### Outward shift of the neighbours, defect formation energy and maximum shift of a host atom of point defects in crystals that contain zirconium

The table below gives the outward shift of the neighbours, defect formation energy and maximum shift of a host atom of 8 point defects in crystals that contain zirconium. All values come from SevenNet-0 calculations carried out in SevenNet 0.13.0.

```
crystal     crystal structure                                                             defect  mean outward shift of neighbours (Å)  defect formation energy (eV)  max. shift of a host atom (Å)
ZrTi2N3                 P-3m1                                       Zr vacancy, cell of 23 atoms                                  0.04                          2.92                            0.1
BaZrO3                 I4/mcm                                       Ba vacancy, cell of 29 atoms                                  0.08                          8.13                            0.2
ZrNbCN                    R3m                                  N-on-C antisite, cell of 28 atoms                                  0.04                         −1.22                            0.1
BaZr2PbO6                Pmm2                          O vacancy (2-fold site), cell of 29 atoms                                  0.05                          5.15                            0.7
Zr2Al3In3               P-4m2  Al-on-In antisite (next to 4 Al, 4 In and 4 Zr), cell of 32 atoms                                 −0.07                         −0.58                            0.1
Zr2AuIrSn2                R3m                        Sn vacancy (10-fold site), cell of 23 atoms                                 −0.05                          2.79                            0.1
ZrN                 NiAs type                                       Zr vacancy, cell of 35 atoms                                  0.12                          3.77                            0.1
ZrTiCoSi2               I-4m2                                       Co vacancy, cell of 24 atoms                                 −0.02                          1.66                            0.1
```

Crystals with a larger outward shift of the neighbours mostly have a higher defect formation energy as well. One exception concerns the N-on-C antisite in ZrNbCN and the Sn vacancy in Zr2AuIrSn2: the N-on-C antisite in ZrNbCN has the larger outward shift of the neighbours, 0.04 Å compared with −0.05 Å, but its defect formation energy, −1.22 eV, is lower than the 2.79 eV of the Sn vacancy in Zr2AuIrSn2. Among these crystals, the Zr vacancy in ZrN has the largest outward shift of the neighbours, 0.12 Å, and the Al-on-In antisite in Zr2Al3In3 the smallest, −0.07 Å. Averaged over the 3 crystals that contain nitrogen, the outward shift of the neighbours is 0.07 Å. For the rest of the table it is 0.00 Å.

The defect energies refer to neutral defects, with atoms exchanged against the pure elements.